Calculated band gaps for crystals that contain arsenic

Values of band gaps were calculated for 9 crystals that contain arsenic using PBE in VASP 6.6.1 and are tabulated here. Before the present calculations, each structure was relaxed with r2SCAN. The column for mean atomic mass is derived from the formula of each crystal and involves no calculation.

| crystal | mean atomic mass (u) | band gap (eV) |
|---|---|---|
| Ta2AsPO10 (C2) | 44.84 | 3.71 |
| TaAsO5 (C2/c) | 47.98 | 3.61 |
| Al2GaAs3 (Imm2) | 58.08 | 1.44 |
| AlIn2As3 (I-4m2) | 80.23 | 0.31 |
| AlGaIn2As4 (P-4m2) | 78.25 | 0.26 |
| In2SbAs (P3m1) | 106.58 | 0.00 |
| In3As2P (P3m1) | 87.55 | 0.00 |
| Hf3Si3As8 (Imm2) | 87.08 | 0.00 |
| In3SbAsP (Imm2) | 95.35 | 0.00 |

In general, a larger band gap goes with a lower mean atomic mass in this table. One exception is AlIn2As3 compared with AlGaIn2As4. Its band gap of 0.31 eV exceeds the 0.26 eV of AlGaIn2As4, while its mean atomic mass of 80.23 u is higher than the 78.25 u of AlGaIn2As4.

Compared with measurement, band gaps from PBE are usually too small.